The following values of band gap, ionisation energy and electron affinity were calculated for 18 films that contain cadmium with r2SCAN, using the unnamed plane-wave code. The geometries used here had been relaxed with PBEsol.

| crystal | crystal structure | film | band gap (eV) | ionisation energy (eV) | electron affinity (eV) |
|---|---|---|---|---|---|
| SrCaCd4Sb4(010) | C2/m | 7.0 Å | 0.7 | 4.223 | 3.5 |
| RbCd4As3(11-20) | R-3m | 8.9 Å | 0.4 | 4.255 | 3.8 |
| Ca3CdO4(110) | P4/mmm | 7.1 Å | 2.4 | 4.282 | 1.9 |
| CdSnSb2(11-20) | R3m | 4.6 Å | 0.9 | 5.103 | 4.2 |
| Cd4As2S(11-20) | P3m1 | 8.9 Å | 1.1 | 5.276 | 4.1 |
| Zn2Cd2TeS3(11-20) | P3m1 | 10.1 Å | 1.6 | 5.352 | 3.7 |
| ZnCd3HgTe5(010) | Cm | 9.1 Å | 1.7 | 5.402 | 3.7 |
| CdTe(110) | zinc blende | 11.5 Å | 1.8 | 5.484 | 3.7 |
| CdSe(10-10) | wurtzite | 18.6 Å | 1.4 | 5.944 | 4.5 |
| Zn3CdO4(11-20) | P3m1 | 8.2 Å | 1.3 | 6.036 | 4.7 |
| CdTiO3(10-11) | R-3 | 4.3 Å | 2.9 | 6.078 | 3.2 |
| TiCdCu2S4(100) | I-42m | 5.4 Å | 1.5 | 6.122 | 4.6 |
| Zn4CdS5(11-20) | R3m | 7.7 Å | 2.7 | 6.307 | 3.6 |
| Zn2CdHgS4(11-20) | P3m1 | 3.9 Å | 2.8 | 6.337 | 3.6 |
| MgCdSeS(11-20) | P3m1 | 6.3 Å | 2.9 | 6.396 | 3.5 |
| MgZn2CdS4(11-20) | P3m1 | 7.8 Å | 3.0 | 6.397 | 3.4 |
| CdSnO3(11-20) | R-3 | 5.5 Å | 1.8 | 6.936 | 5.1 |
| Cd2H2BrClO2(11-20) | P3m1 | 5.5 Å | 3.2 | 7.180 | 4.0 |

- Where the ionisation energy is higher, the band gap is usually larger as well.
- The tendency does not hold for Zn3CdO4(11-20) and Ca3CdO4(110). The ionisation energy of Zn3CdO4(11-20) is higher, 6.036 eV against 4.282 eV, but its band gap, 1.3 eV, is smaller than that of Ca3CdO4(110), 2.4 eV.
- One more deviation occurs between CdSnO3(11-20) and CdTiO3(10-11). Despite the higher ionisation energy of CdSnO3(11-20) (6.936 eV, compared with 6.078 eV for CdTiO3(10-11)), its band gap is smaller: 1.8 eV against 2.9 eV.
- At 3.2 eV, the band gap of Cd2H2BrClO2(11-20) is the largest in the set. That of RbCd4As3(11-20), 0.4 eV, is the smallest.
- Although RbCd4As3(11-20) and Ca3CdO4(110) differ little in ionisation energy, with 4.255 eV and 4.282 eV, the band gap is 0.4 eV for RbCd4As3(11-20) and 2.4 eV for Ca3CdO4(110).